Table of band gap and minimum optical phonon frequency for crystals of space group C2

The table lists the band gap and minimum optical phonon frequency of 14 crystals of space group C2. All values were calculated with PBE in VASP.

```
crystal       band gap (eV)  min. optical phonon at Γ (cm⁻¹)
ZnHg2Se3                1.0                             29.9
MnZnSb2O7               0.0                             31.6
HfSi2O6                 5.0                             70.8
SiGe3O8                 3.6                             67.1
Al2In2SbAs2P            0.5                             59.7
Li2HfMoO6               2.7                             76.4
KLiTaNbO6               3.7                             60.7
Mg2Se3C2O3              2.1                             35.1
MgHfSi2O7               4.8                             84.7
Si3Pb2C5                1.7                            116.5
Mg2Te3C2O3              1.2                             11.4
AlGaN2O8                4.2                            109.2
W2MoSi4Ge2              0.0                            130.2
CsRbGa2S4               2.9                             21.6
```

No clear connection between the band gap and the minimum optical phonon frequency appeared in these data. The 5 crystals that contain silicon averaged 93.9 cm⁻¹ in minimum optical phonon frequency, while all other crystals averaged 48.4 cm⁻¹. The band gaps here were computed with PBE, which usually gives smaller values than measurement.